Computed Young's modulus, volume per atom and band gap of selected crystals of three elements

For each of 11 crystals of three elements, the table records the Young's modulus, volume per atom and band gap as calculated with PBEsol+U in VASP.

```
crystal     structure  Young's modulus (GPa)  volume per atom (Å³)  band gap (eV)
SiGeO4           Cmmm                  412.4                   8.7            2.8
TiGeO4           Cmmm                  306.1                  10.2            1.5
TiSiO4          I-4m2                  239.8                  10.3            2.6
GeSnO4           Cmmm                  271.4                  10.9            0.8
ScNiP    half-Heusler                  195.0                  14.4            0.3
FePI           Pmn2_1                  173.9                  17.5            0.7
FeAsI          Pmn2_1                  155.4                  19.0            0.6
ScNiBi   half-Heusler                  146.9                  19.1            0.0
Cd2SeO          P-4m2                   38.4                  21.1            0.0
FeSbI          Pmn2_1                  133.0                  21.5            0.3
HgZnTe2         P-4m2                   48.3                  30.9            0.2
```

There is a general tendency for the Young's modulus to be lower in crystals with a larger volume per atom. One exception is GeSnO4: its volume per atom of 10.9 Å³ is larger than the 10.3 Å³ of TiSiO4, but its Young's modulus, 271.4 GPa, is higher than that of TiSiO4, 239.8 GPa. For FePI 173.9 GPa, FeAsI 155.4 GPa, FeSbI 133.0 GPa, where one element moves down its group, the Young's modulus diminishes throughout. The Young's modulus is highest for SiGeO4 and lowest for Cd2SeO, the two values being 412.4 GPa and 38.4 GPa. Averaged over the 3 crystals that contain germanium, the Young's modulus is 330.0 GPa. The remaining crystals average 141.3 GPa.